In the table, 16 crystals that contain nitrogen are listed together with their effective hole mass, effective electron mass and minimum direct gap, obtained from PBE calculations performed in SIESTA 5.4.2. All structures were relaxed beforehand with PBEsol, and these geometries were kept for the present calculations.

| crystal | hole mass (mₑ) | electron mass (mₑ) | minimum direct gap (eV) |
|---|---|---|---|
| In2BN3 (Cmc2_1) | 0.79 | 0.181 | 1.421 |
| ScGaN2 (P3m1) | 2.36 | 0.215 | 2.345 |
| YSc2GaN4 (Imm2) | 0.37 | 0.236 | 0.340 |
| Hf3N4 (Fd-3m) | 0.63 | 0.251 | 1.020 |
| GaAlN2 (Pmc2_1) | 0.59 | 0.252 | 3.144 |
| ScAl4Ga3N8 (Pm) | 0.95 | 0.267 | 3.161 |
| AlGa2BN4 (P-42m) | 0.63 | 0.286 | 3.025 |
| Y2GaInN4 (R3m) | 0.64 | 0.321 | 1.242 |
| Sc3GaN4 (C2/m) | 0.47 | 0.329 | 1.300 |
| YSc2Al3N6 (Cm) | 0.57 | 0.336 | 1.215 |
| Sc4AlInN6 (C2/m) | 0.50 | 0.400 | 1.657 |
| Sc4GaInN6 (C2/m) | 0.55 | 0.415 | 1.566 |
| Si2PbN4 (P2_1/m) | 1.43 | 0.432 | 1.073 |
| RbTiCuN2 (P-4m2) | 1.42 | 0.435 | 1.264 |
| Si5PbN8 (Pm) | 1.99 | 0.623 | 1.914 |
| ZrSi5N8 (Pm) | 1.17 | 1.152 | 2.727 |

Of the crystals listed, ZrSi5N8 has the largest effective electron mass, 1.152 mₑ, and In2BN3 has the smallest effective electron mass, 0.181 mₑ. Within this set, the effective electron mass cannot be inferred from the effective hole mass in any clear way. The 3 crystals that contain silicon have a mean effective electron mass of 0.736 mₑ, against 0.302 mₑ for the rest.